### Table of band gaps for crystals of space group I-4m2 that contain germanium

This table reports calculated band gaps for 6 crystals of space group I-4m2 that contain germanium. The calculations were made with revTPSS in VASP. The structures used here had previously been relaxed with r2SCAN. I obtained the mean atomic mass from the formula, not from the calculations.

```
crystal     mean atomic mass (u)  band gap (eV)
ScNbSiGeO8                 30.55            3.1
NbAlSiGeO8                 29.05            3.4
SiGe                       50.36            0.0
YNbSiGeO8                  34.21            2.9
TiNbSiGeO8                 30.79            0.0
Si4Ge5Pb                   68.27            0.0
```

ScNbSiGeO8 and TiNbSiGeO8 have nearly the same mean atomic mass (30.55 u and 30.79 u), yet their band gaps differ clearly: 3.1 eV against 0.0 eV. Where one crystal has a higher mean atomic mass than another, its band gap is in most cases smaller. The tendency does not hold for YNbSiGeO8 and TiNbSiGeO8. The mean atomic mass is 34.21 u for YNbSiGeO8 and 30.79 u for TiNbSiGeO8, so it is higher for YNbSiGeO8, whereas the band gap of YNbSiGeO8 (2.9 eV) is larger than that of TiNbSiGeO8 (0.0 eV).